Using GPAW, the net spin moments per atom of 20 crystals that contain manganese were calculated with RPBE. The results are set out in the table below. The calculations use structures that had previously been relaxed with PBEsol. The mean atomic mass needs no calculation of this kind, since it follows from the formula alone.

| crystal | structure | mean atomic mass (u) | net moment per atom (μB) |
|---|---|---|---|
| BaMnAu2 | P4/mmm | 146.55 | 1.06 |
| MnCdTe2 | Cm | 105.64 | 0.00 |
| MnHgSeS | P3m1 | 91.64 | 1.25 |
| MnTe | I-4m2 | 91.27 | 0.00 |
| MnPd | CsCl type | 80.68 | 2.20 |
| HfNb2MnP2 | Pmn2_1 | 80.20 | 0.32 |
| MnSe2 | Pa-3 | 70.96 | 0.35 |
| SrMnSbF | P4/nmm | 70.83 | 0.00 |
| HfTiNb4Mn2P4 | Pm | 69.31 | 0.31 |
| Mn2Co3Pd | P3m1 | 65.52 | 0.92 |
| MnCoS | half-Heusler | 48.64 | 1.33 |
| Mn2CoNiSi2 | P-6m2 | 47.28 | 0.76 |
| MnZnS2 | Cm | 46.11 | 0.00 |
| ScMn2BiO6 | R3 | 45.98 | 0.80 |
| MnS2 | Pa-3 | 39.69 | 0.34 |
| Mn2WSiO7 | Cm | 39.44 | 0.91 |
| MnCoO3 | R-3 | 32.37 | 1.17 |
| Ti2MnCoO6 | R3 | 30.56 | 0.40 |
| Ti2MnFeO6 | R3 | 30.25 | 0.90 |
| MnO2 | P4_2/mnm | 28.98 | 0.00 |

The mean atomic mass of MnHgSeS (91.64 u) is close to that of MnTe (91.27 u). Their net spin moment per atom, however, differs clearly: 1.25 μB against 0.00 μB. There is no obvious connection here between mean atomic mass and net spin moment per atom.